### Crystals with the half-Heusler structure: longitudinal speed of sound, minimum optical phonon frequency and lattice parameter a

Calculated longitudinal speed of sound, minimum optical phonon frequency and lattice parameter a of 11 crystals with the half-Heusler structure are given below. Method: PBEsol. Program: GPAW.

| crystal | longitudinal speed of sound (km/s) | min. optical phonon at Γ (cm⁻¹) | a (Å) |
|---|---|---|---|
| VFeP | 7.952 | 306.38 | 5.2990 |
| NbFeBi | 4.766 | 182.04 | 6.0092 |
| HfNiGe | 5.145 | 199.86 | 5.7968 |
| InNiSn | 4.288 | 142.57 | 6.1293 |
| NbFeSb | 5.856 | 211.89 | 5.8870 |
| TiCoBi | 4.727 | 208.09 | 5.9485 |
| YPdBi | 3.986 | 132.56 | 6.6224 |
| HfPdGe | 4.666 | 172.99 | 6.0695 |
| TiCoAs | 6.641 | 259.90 | 5.5448 |
| LiAlGe | 6.228 | 293.91 | 5.9826 |
| HfPtGe | 4.412 | 173.93 | 6.1095 |

As a tendency, longitudinal speed of sound is higher in crystals whose minimum optical phonon frequency is higher. Against the tendency: minimum optical phonon frequency 208.09 cm⁻¹ for TiCoBi and 182.04 cm⁻¹ for NbFeBi, longitudinal speed of sound 4.727 km/s and 4.766 km/s. The longitudinal speed of sound of TiCoBi is thus lower despite its higher minimum optical phonon frequency. The series HfNiGe 5.145 km/s, HfPdGe 4.666 km/s, HfPtGe 4.412 km/s replaces one element by the next below it in its group. The longitudinal speed of sound falls at each step. Of the crystals listed, VFeP has the highest longitudinal speed of sound and YPdBi the lowest. Crystals that contain iron (3 of them) average 6.191 km/s in longitudinal speed of sound. The remaining crystals average 5.012 km/s.